Calculated density of states near the Fermi level and defect formation energy are given here for 8 point defects in crystals that contain tantalum. The method is PBE, and the program is Quantum ESPRESSO 7.5.

\begin{tabular}{lrrrr}
\hline
crystal & crystal structure & defect & DOS within 0.4 eV of the Fermi level (states/eV per atom) & defect formation energy (eV) \\
\hline
TiTaSi2 & Cmmm & Ta vacancy, cell of 31 atoms & 0.592 & 1.6 \\
TaW2N3 & P-6m2 & N vacancy (next to 3 Ta and 3 W), cell of 23 atoms & 0.392 & 1.4 \\
ZrTa2C3 & Pmmm & C vacancy (site 1 of 4), cell of 23 atoms & 0.279 & 0.7 \\
TaNbC2 & P-6m2 & Ta-on-Nb antisite, cell of 32 atoms & 0.227 & -0.1 \\
HfTa3C4 & Pm-3m & C vacancy (next to 2 Hf and 4 Ta), cell of 31 atoms & 0.311 & 0.8 \\
ScTaB4 & Pmmm & Sc-on-Ta antisite, −1.5\% biaxial strain in the (001) plane, cell of 24 atoms & 0.149 & -0.1 \\
TaC & rock salt & Ta vacancy, cell of 31 atoms & 0.319 & 4.1 \\
HfTaNbC3 & I4mm & Hf-on-Nb antisite, cell of 30 atoms & 0.298 & -0.9 \\
\hline
\end{tabular}

Of the crystals in the table, the Ta vacancy in TaC has the highest defect formation energy, at 4.1 eV. The lowest defect formation energy belongs to the Hf-on-Nb antisite in HfTaNbC3, at -0.9 eV. A higher defect formation energy mostly goes with a higher density of states near the Fermi level. This is a tendency, not a strict rule. Compare the Ta-on-Nb antisite in TaNbC2 with the Hf-on-Nb antisite in HfTaNbC3. The defect formation energy of the Ta-on-Nb antisite in TaNbC2 is higher: -0.1 eV against -0.9 eV. The density of states near the Fermi level of the Ta-on-Nb antisite in TaNbC2 is lower: 0.227 states/eV per atom against 0.298 states/eV per atom.

Each defect is neutral. Atoms added or removed are taken from or given to the pure elements.